# Table of band gaps for crystals of space group R-3m

Below are 8 crystals of space group R-3m with their band gaps. The values come from r2SCAN+D3(BJ) calculations run in GPAW. Before these calculations, the structures had been relaxed with PBE+D3(BJ). The mean atomic mass comes from the formula alone, not from the calculations.

| crystal | band gap (eV) | mean atomic mass (u) |
|---|---|---|
| GaS | 1.9 | 50.9 |
| Sb | 0.0 | 121.8 |
| Sb2Te2Se | 0.0 | 115.5 |
| Bi2S3 | 0.8 | 102.8 |
| Bi2Te3 | 0.5 | 160.2 |
| Sb2S3 | 0.3 | 67.9 |
| P | 0.0 | 31.0 |
| Bi2Se3 | 0.4 | 131.0 |

No clear trend links the mean atomic masses to the band gaps in these data. The band gap shows no consistent direction along Bi2S3 0.8 eV, Bi2Se3 0.4 eV, Bi2Te3 0.5 eV, where one element moves down its group. Splitting the table helps here. The 3 crystals that contain sulfur have a mean band gap of 1.0 eV, the others one of 0.2 eV.